## Density of states near the Fermi level and mean nearest-neighbour distance of crystals of three elements

In this section I turn to 17 crystals of three elements. Their density of states near the Fermi level and mean nearest-neighbour distance, as listed below, come from calculations with r2SCAN+rVV10 that I carried out in the unnamed plane-wave code. I have included the mean atomic mass for reference. It is taken from the formula, not computed.

| crystal | structure | DOS within 0.2 eV of the Fermi level (states/eV per atom) | mean nearest-neighbour distance (Å) | mean atomic mass (u) |
|---|---|---|---|---|
| GeSb2Te4 | R-3m | 0.333 | 2.99 | 118 |
| In2GeTe4 | R3m | 0.188 | 2.89 | 116 |
| Fe2PdPt5 | I4/mmm | 0.695 | 2.73 | 149 |
| NiIrSn4 | P4/mmm | 0.280 | 2.70 | 121 |
| NbPdSi | P-62m | 0.808 | 2.51 | 76 |
| Al4CoIr2 | R-3m | 0.512 | 2.50 | 79 |
| Pd4Pt2Si3 | Amm2 | 0.183 | 2.44 | 100 |
| Pt2SiGe | P2_1/m | 0.228 | 2.43 | 123 |
| NiPdSi4 | R-3m | 0.314 | 2.36 | 46 |
| Nb2GaC | R-3m | 0.429 | 2.34 | 67 |
| GePb5C4 | R3m | 0.213 | 2.33 | 116 |
| AlBAs2 | P-3m1 | 0.288 | 2.31 | 47 |
| Ti2GaC | R-3m | 0.311 | 2.28 | 44 |
| ZnSiP2 | P3m1 | 0.168 | 2.25 | 39 |
| ReWS6 | P4/m | 0.334 | 2.21 | 70 |
| V4C3O | Cmmm | 0.457 | 2.02 | 32 |
| CoPd5C2 | C2 | 0.490 | 1.96 | 77 |

Of the crystals in the table, NbPdSi has the highest density of states near the Fermi level, 0.808 states/eV per atom, and ZnSiP2 the lowest, 0.168 states/eV per atom. For these crystals, density of states near the Fermi level and mean atomic mass seem to vary independently of one another. Although the density of states near the Fermi level of GeSb2Te4 (0.333 states/eV per atom) is close to that of ReWS6 (0.334 states/eV per atom), their mean atomic masses differ markedly, at 118 u and 70 u. The mean density of states near the Fermi level is 0.498 states/eV per atom for the 5 crystals that contain palladium and 0.312 states/eV per atom for all the others.